Calculations with CP2K 2026.2 at the PBE level supply the distance to the site's neighbours, change in volume per atom and density of states near the Fermi level of the 16 point defects in crystals that contain boron assembled in the table.

| crystal | crystal structure | defect | mean distance to neighbours (Å) | change in volume (%) | DOS within 0.4 eV of the Fermi level (states/eV per atom) |
|---|---|---|---|---|---|
| HfTiBN | R3m | 25% C | 2.243 | 0.773 | 0.28 |
| OsB2 | Pmmn | 12.5% C | 1.756 | −0.778 | 0.26 |
| YB2C2 | P4/mbm | Sr-doped, cell of 40 atoms | 2.785 | 1.959 | 0.16 |
| WMoB4 | R3m | 25% C | 1.678 | −0.289 | 0.41 |
| YNi2B2C | I4/mmm | 10% Cu | 2.169 | 0.699 | 0.43 |
| LaB6 | Pm-3m | 8.33% Al | 2.031 | 10.621 | 0.13 |
| LuNi2B2C | I4/mmm | 25% Al | 2.225 | 3.688 | 0.35 |
| WB2 | P6_3/mmc | 12.5% Al | 2.150 | 11.659 | 0.40 |
| Al2B3Sb5 | Imm2 | 20% Te | 2.358 | 1.104 | 0.20 |
| LaRu3B2 | P6/mmm | 16.7% Y | 3.161 | −0.543 | 0.73 |
| ScRh3B | Pm-3m | 12.5% Ti | 2.850 | −0.441 | 0.50 |
| AlInBAs3 | P3m1 | Cd-doped, cell of 24 atoms | 2.596 | −1.258 | 0.11 |
| LaRh2B2C | I4/mmm | Lu-doped, cell of 30 atoms | 2.632 | −1.567 | 0.36 |
| MoB2 | P6_3/mmc | 12.5% C | 1.707 | −0.978 | 0.42 |
| CrWB8 | C2/m | 12.5% C | 1.751 | −1.651 | 0.20 |
| WB | I4_1/amd | 12.5% P | 2.110 | 4.154 | 0.37 |

Across the table, the change in volume per atom and the density of states near the Fermi level appear largely unrelated. CrWB8 with 12.5% C has the smallest change in volume per atom in the table, −1.651 %, whereas that of WB2 with 12.5% Al, 11.659 %, is the largest.